This table reports the density and Fermi velocity of 11 crystals of two elements, calculated with revPBE using the unnamed code.

| crystal | density (g/cm³) | mean Fermi velocity (×10⁵ m/s) |
|---|---|---|
| TaIr3 (Cu3Au type) | 20.7 | 5.977 |
| TaN (rock salt) | 14.9 | 9.904 |
| HfN (rock salt) | 13.4 | 10.516 |
| NiRu (P4/mmm) | 10.6 | 3.625 |
| ZnPb3 (Fm-3m) | 9.6 | 9.670 |
| NbN (rock salt) | 8.1 | 8.501 |
| MoP (WC type) | 7.2 | 5.914 |
| ZrN (rock salt) | 7.1 | 9.883 |
| CrN (rock salt) | 6.0 | 2.137 |
| SiSn (rock salt) | 5.3 | 12.549 |
| NiSi2 (fluorite) | 4.7 | 6.889 |

Here the Fermi velocity and the density appear to be largely unrelated. Despite nearly equal Fermi velocity (9.904 ×10⁵ m/s for TaN, 9.883 ×10⁵ m/s for ZrN), these two crystals differ clearly in density (14.9 g/cm³ and 7.1 g/cm³).